For 7 crystals of two elements I computed heat capacity at 300 K, longitudinal speed of sound, entropy at 298 K and mean nearest-neighbour distance at the PBEsol level in VASP 6.6.1. The table gives the values.

| crystal | isobaric heat capacity at 300 K (J/(K·mol of atoms)) | longitudinal speed of sound (km/s) | entropy at 298 K (J/(K·mol of atoms)) | mean nearest-neighbour distance (Å) |
|---|---|---|---|---|
| ZnO (wurtzite) | 20 | 5.93 | 22.62 | 1.973 |
| Al5W (P6_322) | 22 | 6.83 | 23.82 | 2.738 |
| TaMo (P4/nmm) | 24 | 5.22 | 31.98 | 2.746 |
| LuPt3 (Cu3Au type) | 25 | 4.19 | 40.06 | 2.837 |
| PbS (rock salt) | 25 | 3.64 | 44.94 | 2.951 |
| SrCa3 (Cu3Au type) | 26 | 3.61 | 45.33 | 3.939 |
| LuIn3 (Cu3Au type) | 26 | 3.31 | 46.28 | 3.201 |

I find the largest mean nearest-neighbour distance for SrCa3 (3.939 Å) and the smallest for ZnO (1.973 Å). In most cases I see a higher heat capacity at 300 K go along with a larger mean nearest-neighbour distance.